Below are 12 point defects in crystals that contain molybdenum with their density of states near the Fermi level and substitution energy. All values are calculated: PBE+D3(BJ), run in the unnamed code.

\begin{tabular}{lrrrr}
\hline
crystal & crystal structure & defect & DOS within 0.4 eV of the Fermi level (states/eV per atom) & substitution energy (eV) \\
\hline
W3MoTe4S4 & Pm & As-doped, cell of 24 atoms & 0.28 & 1.4 \\
TiPdMoS6 & Cm & As-doped, cell of 27 atoms & 0.28 & 1.1 \\
NbWMo2S8 & Cm & P-doped, cell of 24 atoms & 0.30 & 1.9 \\
WMo3Te7S & Pm & Cl-doped, cell of 48 atoms & 0.34 & 0.6 \\
TaMoTeS3 & P3m1 & V-doped, cell of 24 atoms & 0.38 & 0.7 \\
W2Mo2Te5Se3 & Pm & Bi-doped, cell of 24 atoms & 0.38 & 1.0 \\
NbMoSe2S2 & P-6m2 & P-doped, cell of 24 atoms & 0.41 & 1.4 \\
TiTaMo2S8 & Pmm2 & P-doped, cell of 48 atoms & 0.42 & 1.5 \\
Nb2WMoS8 & Pmm2 & Se-doped, cell of 24 atoms & 0.44 & 0.5 \\
TiReMo2S8 & Pmm2 & Se-doped, cell of 24 atoms & 0.45 & 0.5 \\
TaMoS4 & P-6m2 & V-doped, +1\% biaxial strain in the (0001) plane, cell of 24 atoms & 0.45 & 0.1 \\
WMo2SnTe8 & Pm & Sb-doped, cell of 24 atoms & 0.48 & 0.5 \\
\hline
\end{tabular}

Crystals with a higher substitution energy mostly have a lower density of states near the Fermi level. One exception: P-doped TiTaMo2S8 has a higher substitution energy than Cl-doped WMo3Te7S, 1.5 eV against 0.6 eV, but its density of states near the Fermi level is higher, 0.42 states/eV per atom against 0.34 states/eV per atom. Of all entries, P-doped NbWMo2S8 has the highest substitution energy (1.9 eV) and V-doped TaMoS4 the lowest (0.1 eV).

Defect energies are for neutral defects, with atoms exchanged with the pure elements.